For 16 crystals that contain nitrogen I calculated cohesive energies with Hartree-Fock. The runs were done in VASP, and the results are in the table. Structures were not relaxed at this level but taken from an r2SCAN relaxation. The average atomic mass column is taken from the chemical formula, not computed.

```
crystal,mean atomic mass (u),cohesive energy (eV/atom)
LiCSN (R3m),16,2.961
Cd2SiGeN4 (I-4),48,2.110
Mg2SiGeN4 (I-4),26,2.929
CN (Pnnm),13,3.275
Mg2AsN3 (Cmc2_1),28,2.074
Si3CN4 (Pm),19,3.316
MgCN2 (R-3m),16,3.368
CdCN2 (R-3m),38,2.540
ZnCN2 (R-3m),26,2.679
SiC3N4 (Pm),15,3.078
AlN (R3m),20,3.846
AlN (rock salt),20,3.534
GaN (rock salt),42,1.829
GaAlN2 (P3m1),31,3.169
Sr2SiGeN4 (I-4),41,2.736
SiCN2 (Pmn2_1),17,3.146
```

As cohesive energy goes up, mean atomic mass mostly goes down: entries with a higher cohesive energy usually show a lower mean atomic mass. AlN (R3m) and SiC3N4 do not fit the tendency. The cohesive energy of AlN (R3m) is higher (3.846 eV/atom against 3.078 eV/atom), while its mean atomic mass is higher (20 u against 15 u). The 3 crystals that contain aluminium have a mean cohesive energy of 3.516 eV/atom, the rest a mean of 2.772 eV/atom. The cohesive energy of AlN (R3m) is the highest in the set (3.846 eV/atom), and that of GaN is the lowest (1.829 eV/atom).